This table covers 9 crystals that contain gallium. The minimum direct gap and effective hole mass shown for each were calculated with vdW-DF2, with SIESTA as the code. All calculations start from structures relaxed with PBE.

```
crystal            minimum direct gap (eV)  hole mass (mₑ)
AlGaIn2N4 (Cm)                       0.880            0.30
Sc5GaN6 (C2/m)                       0.589            0.36
Ga2InB3N6 (P3m1)                     0.744            1.02
Ga5As2P3 (R3m)                       0.681            0.12
GaIn2BiO6 (R3)                       2.438            2.84
AlGaIn2P4 (R3m)                      0.794            0.19
AlGaIn2O6 (R3)                       2.023            1.80
YGa2InN4 (Cm)                        0.763            0.60
LaGa2BiO6 (P-3m1)                    2.535            2.39
```

As a rule of thumb for this table, the larger the minimum direct gap, the larger the effective hole mass, although the trend is not strict. The trend does not hold for AlGaIn2N4 and Ga2InB3N6. The minimum direct gap is 0.880 eV for AlGaIn2N4 and 0.744 eV for Ga2InB3N6, while the effective hole mass is 0.30 mₑ for AlGaIn2N4, which is smaller than the 1.02 mₑ of Ga2InB3N6.

AlGaIn2P4 is another exception: its minimum direct gap is larger than that of Sc5GaN6 (0.794 eV against 0.589 eV), yet its effective hole mass is smaller (0.19 mₑ against 0.36 mₑ). The 3 crystals that contain oxygen have a mean minimum direct gap of 2.332 eV, compared with 0.742 eV for the others.